The following table gives 10 crystals that contain copper together with their degree of spin polarisation near the Fermi level and maximum atomic spin moment, as obtained from PBE calculations run in Quantum ESPRESSO. The structures themselves come from an earlier relaxation with PBEsol, not from the method used for the properties. Do not mistake the mean atomic mass for a computed property, because it comes straight from the formula of each crystal.

| crystal | structure | degree of spin polarisation (%) | mean atomic mass (u) | max. spin moment of an atom (μB) |
|---|---|---|---|---|
| CoCuPt | P3m1 | 62.62 | 105.9 | 1.84 |
| In2CoCu | P4/mmm | 15.70 | 88.0 | 0.73 |
| Cu3Ru5 | Im-3m | 48.85 | 87.0 | 1.16 |
| Co3Cu3Sn2 | Pmm2 | 49.45 | 75.6 | 1.14 |
| CoCu | WC type | 66.74 | 61.2 | 1.63 |
| CoCu | P3m1 | 41.36 | 61.2 | 1.68 |
| CoNiCu | C2 | 72.33 | 60.4 | 1.73 |
| FeCo2Ni4Cu | Pmm2 | 65.25 | 59.0 | 2.69 |
| Cs2CoCuF6 | Fm-3m | 51.00 | 50.2 | 2.62 |
| FeCuSi2 | Pmn2_1 | 40.44 | 43.9 | 1.00 |

The degree of spin polarisation near the Fermi level follows the maximum atomic spin moment fairly well here. In most pairs of crystals, the one with the larger maximum atomic spin moment also has the higher degree of spin polarisation near the Fermi level. Cs2CoCuF6 and CoCu (WC type) are an example that does not fit. Although the maximum atomic spin moment of Cs2CoCuF6 is larger (2.62 μB, versus 1.63 μB for CoCu (WC type)), its degree of spin polarisation near the Fermi level is lower (51.00 %, versus 66.74 %).